# Substitution energy, distance to the site's neighbours and change in volume per atom for point defects in crystals that contain carbon

Below are the substitution energy, distance to the site's neighbours and change in volume per atom of 11 point defects in crystals that contain carbon. All values were calculated at the MACE-MPA-0 level with MACE.

| crystal | crystal structure | defect | substitution energy (eV) | mean distance to neighbours (Å) | change in volume (%) |
|---|---|---|---|---|---|
| Nb6AlSiC4 | P-6m2 | Zn-doped, cell of 48 atoms | 0.7 | 3.02 | -0.021 |
| LaB4C2 | Amm2 | Ce-doped, cell of 28 atoms | 0.4 | 2.95 | -0.760 |
| Nb2CN | R-3m | Zr-doped, cell of 28 atoms | -1.4 | 2.28 | 0.869 |
| TaC | rock salt | Mo-doped, cell of 32 atoms | 1.2 | 2.24 | -0.249 |
| W2C | Pbcn | B-doped, cell of 24 atoms | -0.1 | 2.15 | 0.542 |
| Ti4Al2BC | P-3m1 | O-doped, cell of 32 atoms | -3.3 | 2.14 | -0.819 |
| GeC7 | P-43m | Ca-doped, cell of 64 atoms | 4.0 | 2.08 | -0.064 |
| Si7C | P-43m | P-doped, cell of 32 atoms | -0.2 | 1.99 | -0.439 |
| SrHfB2C2 | P-3m1 | O-doped, cell of 24 atoms | -0.8 | 1.93 | 7.553 |
| SiC | P3m1 | Ni-doped, cell of 70 atoms | 3.0 | 1.93 | -0.011 |
| TaSi3C4 | P3m1 | B-doped, cell of 32 atoms | 1.7 | 1.78 | -2.025 |

Of the crystals listed, Ca-doped GeC7 has the highest substitution energy, at 4.0 eV, while O-doped Ti4Al2BC has the lowest, at -3.3 eV. The substitution energy and the distance to the site's neighbours vary largely independently of each other in these data. Averaged over the 3 crystals that contain boron, the substitution energy is -1.2 eV. For the rest of the table the mean is 1.1 eV.

The defect energies are for neutral defects, with atoms exchanged against the pure elements.